**Crystals that contain sulfur compared by effective electron mass and effective hole mass**

The rows hold 12 crystals that contain sulfur. Their effective electron mass and effective hole mass are calculated values, obtained with r2SCAN in VASP 6.6.1. PBE+D3(BJ) was used for the relaxation that preceded these calculations. Unlike the other values, mean atomic mass is taken directly from the formula.

```
crystal      structure  electron mass (mₑ)  mean atomic mass (u)  hole mass (mₑ)
Bi2Sb2Te3S3         Cm                0.15                114.05           0.240
BiSeS             C2/m                0.26                106.67           0.491
Hf2Se3S          P-3m1                0.47                104.33           0.292
In4TeSe2S          R3m                0.09                 97.11           0.174
In4TeSe2S         P3m1                0.10                 97.11           0.187
In4Se3S           P3m1                0.12                 91.03           0.229
PtSnSe2S2           Pm                0.71                 89.31           0.333
GaIn3Se3S         P3m1                0.12                 85.39           0.239
Sn3Se4S2            Cm                0.31                 81.79           0.621
MoSeS            P-3m1                0.62                 68.99           0.756
HfSn2S6           C2/m                0.73                 67.59           0.566
GaInS2           P-6m2                0.19                 62.17           0.415
```

Where the effective electron mass is larger, the effective hole mass is mostly larger too. Exceptions exist. Take PtSnSe2S2: its effective electron mass, 0.71 mₑ, is larger than that of Sn3Se4S2, 0.31 mₑ. Yet its effective hole mass, 0.333 mₑ, is smaller than that of Sn3Se4S2, 0.621 mₑ.